The data set covers 7 crystals that contain strontium. For each of them the table gives the minimum optical phonon frequency, bulk modulus, Debye temperature and shear modulus, calculated with CHGNet 0.3.0 in the chgnet package.

```json
[
  {"crystal": "SrTiAl2O6", "structure": "P4/mmm", "min. optical phonon at Γ (cm⁻¹)": -422.4, "bulk modulus (GPa)": 205.36, "elastic Debye temperature (K)": 693.1, "shear modulus (GPa)": 95.3},
  {"crystal": "SrTiFe2O6", "structure": "P4/mmm", "min. optical phonon at Γ (cm⁻¹)": -332.3, "bulk modulus (GPa)": 182.93, "elastic Debye temperature (K)": 563.3, "shear modulus (GPa)": 72.6},
  {"crystal": "SrSnO3", "structure": "cubic perovskite", "min. optical phonon at Γ (cm⁻¹)": -71.3, "bulk modulus (GPa)": 158.47, "elastic Debye temperature (K)": 466.4, "shear modulus (GPa)": 68.9},
  {"crystal": "Sr3Zr2HfO9", "structure": "P4/mmm", "min. optical phonon at Γ (cm⁻¹)": 20.4, "bulk modulus (GPa)": 159.26, "elastic Debye temperature (K)": 466.9, "shear modulus (GPa)": 68.3},
  {"crystal": "Sr2MnSnO6", "structure": "P4/mmm", "min. optical phonon at Γ (cm⁻¹)": -229.8, "bulk modulus (GPa)": 123.88, "elastic Debye temperature (K)": 470.5, "shear modulus (GPa)": 63.3},
  {"crystal": "Sr2VGaO6", "structure": "Fm-3m", "min. optical phonon at Γ (cm⁻¹)": -103.2, "bulk modulus (GPa)": 138.96, "elastic Debye temperature (K)": 492.9, "shear modulus (GPa)": 62.7},
  {"crystal": "Sr3TeO6", "structure": "R-3", "min. optical phonon at Γ (cm⁻¹)": 75.3, "bulk modulus (GPa)": 95.43, "elastic Debye temperature (K)": 358.3, "shear modulus (GPa)": 37.4}
]
```

I find the highest minimum optical phonon frequency for Sr3TeO6 (75.3 cm⁻¹) and the lowest minimum optical phonon frequency for SrTiAl2O6 (-422.4 cm⁻¹). Most crystals with a higher Debye temperature come out with a lower minimum optical phonon frequency. Against this tendency, the minimum optical phonon frequency of Sr3Zr2HfO9 (20.4 cm⁻¹) is higher than that of SrSnO3 (-71.3 cm⁻¹), although Sr3Zr2HfO9 has a higher Debye temperature (466.9 K against 466.4 K). Sr3Zr2HfO9 and Sr2MnSnO6 show how far apart the minimum optical phonon frequency can be at nearly equal Debye temperature: 466.9 K and 470.5 K for the Debye temperature, 20.4 cm⁻¹ and -229.8 cm⁻¹ for the minimum optical phonon frequency. Negative values in the frequency column are imaginary frequencies. They show that the structure, as given, is not stable. Some of the crystals in this data set exist only on paper, and calculations like these do not show which of them can be made.